## Aluminium-doped crystals and their change in volume per atom, density of states near the Fermi level, distance to the site's neighbours and substitution energy

We calculated the change in volume per atom, density of states near the Fermi level, distance to the site's neighbours and substitution energy of 12 aluminium-doped crystals with PBEsol, using the unnamed code, and the results are collected in the table.

```
crystal     crystal structure                      defect  change in volume (%)  DOS within 0.4 eV of the Fermi level (states/eV per atom)  mean distance to neighbours (Å)  substitution energy (eV)
W                         bcc  Al-doped, cell of 32 atoms                −0.254                                                       0.43                            2.754                     −0.02
Ti5Si3               P6_3/mcm  Al-doped, cell of 48 atoms                 0.554                                                       0.70                            2.727                      1.57
ZrTiSi2                Pmc2_1  Al-doped, cell of 32 atoms                 0.761                                                       0.38                            2.676                      1.03
PdPt3Si3Ge                 Pm  Al-doped, cell of 32 atoms                 0.133                                                       0.24                            2.653                     −0.74
Co3PdSi4                   R3  Al-doped, cell of 32 atoms                 2.316                                                       0.39                            2.624                      2.48
InP                 rock salt  Al-doped, cell of 32 atoms                −1.231                                                       0.50                            2.572                     −0.51
LaSi                     Pnma  Al-doped, cell of 32 atoms                 0.786                                                       0.83                            2.554                      0.79
YGa3Pt                  I-4m2  Al-doped, cell of 25 atoms                 0.266                                                       0.39                            2.484                     −0.02
MnCo2Ge               Heusler  Al-doped, cell of 32 atoms                −0.205                                                       0.41                            2.460                     −0.47
KNi2Se2                I4/mmm  Al-doped, cell of 25 atoms                 1.834                                                       0.94                            2.447                     −0.85
Fe2B                   I4/mcm  Al-doped, cell of 24 atoms                 4.936                                                       0.87                            2.259                      2.35
VB2                    P6/mmm  Al-doped, cell of 24 atoms                 5.636                                                       0.40                            1.934                      4.58
```

The substitution energy spans from −0.85 eV for Al-doped KNi2Se2 up to 4.58 eV for Al-doped VB2. On the whole, crystals with a larger change in volume per atom also have a higher substitution energy, though the pattern is not without exceptions. The tendency does not always hold. For Al-doped KNi2Se2 the change in volume per atom is 1.834 %, for Al-doped W it is −0.254 %. The substitution energy of Al-doped KNi2Se2 is −0.85 eV, which is lower than the −0.02 eV of Al-doped W.

The defects are neutral, and their energies refer to atoms exchanged with the pure elements.